# Calculated densities of crystals of space group P1

This table gives calculated densities for 10 crystals of space group P1. The method is PBE, and the program is VASP 6.6.1. The mean atomic mass is not a calculated result. It follows directly from the formula.

| crystal | density (g/cm³) | mean atomic mass (u) |
|---|---|---|
| TaPb | 13.88 | 194.1 |
| Ta2N | 15.32 | 125.3 |
| Cd3TeSe2 | 5.39 | 103.8 |
| Nb2SnSe | 7.52 | 95.9 |
| ZrHf3S8 | 4.58 | 73.6 |
| Ga | 5.69 | 69.7 |
| ScHBr2 | 3.13 | 51.4 |
| V3Al13 | 3.35 | 31.5 |
| Cu2H3 | 5.72 | 26.0 |
| Be | 1.90 | 9.0 |

- Of all entries, Ta2N shows the highest density and Be the lowest density.
- In general, the mean atomic mass is higher where the density is higher, though not in every case.
- Cu2H3 and ZrHf3S8 go against the tendency. With 5.72 g/cm³ against 4.58 g/cm³, the density of Cu2H3 is higher, while its mean atomic mass, 26.0 u, is lower than that of ZrHf3S8, 73.6 u.
- Why is ZrHf3S8 the less dense crystal despite its heavier atoms? Its atoms take up more room, 26.7 Å³ per atom compared with 7.5 Å³ for Cu2H3. Since density is mean atomic mass divided by volume per atom, this accounts for the difference.

As a rule, PBE gives slightly large volumes and hence slightly low densities.